Point defects in crystals that contain zinc and their calculated outward shift of the neighbours, maximum shift of a host atom and defect formation energy

The following table gives the calculated outward shift of the neighbours, maximum shift of a host atom and defect formation energy for each of 14 point defects in crystals that contain zinc. All values were obtained with PBEsol in GPAW.

| crystal | crystal structure | defect | mean outward shift of neighbours (Å) | max. shift of a host atom (Å) | defect formation energy (eV) |
|---|---|---|---|---|---|
| ZnGeP2 | I-42d | P-on-Ge antisite, cell of 32 atoms | −0.06 | 0.08 | 1.2 |
| MgZn2S3 | I-4m2 | Zn-on-Mg antisite, cell of 30 atoms | −0.09 | 0.09 | 1.2 |
| Cu2ZnSnS4 | I-4 | Sn-on-Zn antisite, cell of 32 atoms | 0.28 | 0.82 | 2.0 |
| ZnGeAs2 | I-42d | Zn vacancy, cell of 31 atoms | −0.29 | 0.30 | 1.9 |
| ZnCdTeSe | R3m | Cd-on-Te antisite, cell of 28 atoms | 0.05 | 0.11 | 3.6 |
| Zn2CdHgS4 | P3m1 | Hg vacancy, cell of 31 atoms | −0.22 | 0.26 | 2.3 |
| Mg3ZnO4 | Pm-3m | O vacancy (next to 6 Mg), cell of 31 atoms | 0.02 | 0.02 | 6.8 |
| ZnPd | P4/mmm | Zn-on-Pd antisite, cell of 32 atoms | 0.00 | 0.08 | 0.2 |
| ZnCdSe2 | P-4m2 | Cd vacancy, cell of 31 atoms | −0.23 | 0.25 | 3.1 |
| ZnGeN2 | R3m | Ge vacancy, −0.8% biaxial strain in the (0001) plane, cell of 27 atoms | 0.26 | 0.40 | 4.8 |
| ZnWO4 | P2/c | W-on-Zn antisite, cell of 24 atoms | −0.09 | 0.14 | 2.0 |
| RbZn4As3 | P4/mmm | As-on-Zn antisite, cell of 32 atoms | 0.07 | 0.21 | 1.6 |
| CdZnS2 | P3m1 | Cd vacancy (site 3 of 3), cell of 35 atoms | −0.21 | 0.25 | 3.7 |
| Zn2TeSe | R3m | Te vacancy, cell of 27 atoms | −0.39 | 0.76 | 2.6 |

Among these crystals, the O vacancy in Mg3ZnO4 has the highest defect formation energy and the Zn-on-Pd antisite in ZnPd the lowest. No clear tendency links the maximum shift of a host atom with the defect formation energy in this set of crystals. The defects are taken to be neutral, and their energies refer to atoms exchanged with the pure elements.